The table below lists the change in volume per atom and distance to the site's neighbours of 20 point defects in crystals that contain niobium, all calculated with PET-OMat-S+D3(BJ) in UPET 0.3.1.

```
crystal     crystal structure                      defect  change in volume (%)  mean distance to neighbours (Å)
TaNbSb2                  Imm2                      25% Se                 -3.90                           2.6957
NbFeSb           half-Heusler                    12.5% Zr                  0.98                           2.6176
NbS3                      P-1                    12.5% Zr                  0.77                           2.6089
Ta2Nb2AsP3                 C2  Se-doped, cell of 32 atoms                 -0.05                           2.5786
TaNbAsP                    Pc  Mo-doped, cell of 32 atoms                 -0.58                           2.5319
NbCl4                    C2/m  Se-doped, cell of 30 atoms                  0.41                           2.5214
K2TaNbO6               P4/mmm  Cl-doped, cell of 30 atoms                  4.06                           2.4421
TaNbAl2O8                  Cm                     4.17% P                  1.67                           2.3840
Y2TaNbO8                   C2  Sc-doped, cell of 24 atoms                 -2.59                           2.2756
NaLiNb2O6                  R3                     8.33% F                  0.47                           2.1809
Hf2Nb4C5                   C2   V-doped, cell of 33 atoms                 -1.01                           2.1551
KNaTaNbO6                Pmmm  Sn-doped, cell of 40 atoms                  0.56                           2.0518
NbVO5                      Cm  Hf-doped, cell of 28 atoms                 -0.24                           2.0112
KNbF6                P4_2/mcm  Sn-doped, cell of 32 atoms                  1.88                           2.0033
Sr2NbAlO6               Fm-3m  Ga-doped, cell of 40 atoms                  1.02                           1.9691
LiNbO3                    R3c   W-doped, cell of 40 atoms                 -1.04                           1.9611
KLiNb2O6                   C2  Ti-doped, cell of 30 atoms                 -3.75                           1.9607
ScNbO4                   P2/c   V-doped, cell of 48 atoms                 -1.08                           1.9384
YNbO4                    P2/c  Mo-doped, cell of 24 atoms                 -0.35                           1.9114
YNbSi2O8                  I-4   B-doped, cell of 24 atoms                 -1.96                           1.5131
```

Among these crystals, no consistent link between the distance to the site's neighbours and the change in volume per atom stands out. The crystals Ga-doped Sr2NbAlO6 and Ti-doped KLiNb2O6 have nearly the same distance to the site's neighbours, 1.9691 Å and 1.9607 Å, yet their change in volume per atom differs clearly: 1.02 % against -3.75 %.